**Results for crystals that contain oxygen: minimum direct gaps**

Using PW91 in SIESTA 5.4.2, we obtain the minimum direct gaps of 9 crystals that contain oxygen. The table below lists the results. We use crystal structures that were relaxed beforehand with PBEsol. Unlike the other values, the mean atomic mass follows from the formula and requires no calculation.

| crystal | minimum direct gap (eV) | mean atomic mass (u) |
|---|---|---|
| SiO2 (rutile) | 5.31 | 20.03 |
| V2Zn2O7 (C2/m) | 2.22 | 31.33 |
| Zr3TiO8 (P-4m2) | 2.34 | 37.46 |
| ZrHfTi2O8 (C222) | 2.23 | 41.12 |
| Li2NbBiO6 (R-3) | 1.66 | 41.18 |
| BaSrZr2O6 (Pmm2) | 3.50 | 50.34 |
| W2MoO9 (Cmmm) | 0.96 | 50.64 |
| LaYO3 (P3m1) | 4.43 | 55.16 |
| LaAgW2O8 (C2/m) | 2.95 | 61.87 |

The minimum direct gap ranges from 0.96 eV for W2MoO9 to 5.31 eV for SiO2. In this table, the minimum direct gap does not follow the mean atomic mass in any clear way. Although BaSrZr2O6 and W2MoO9 share almost the same mean atomic mass (50.34 u and 50.64 u), their minimum direct gap is clearly different, 3.50 eV and 0.96 eV.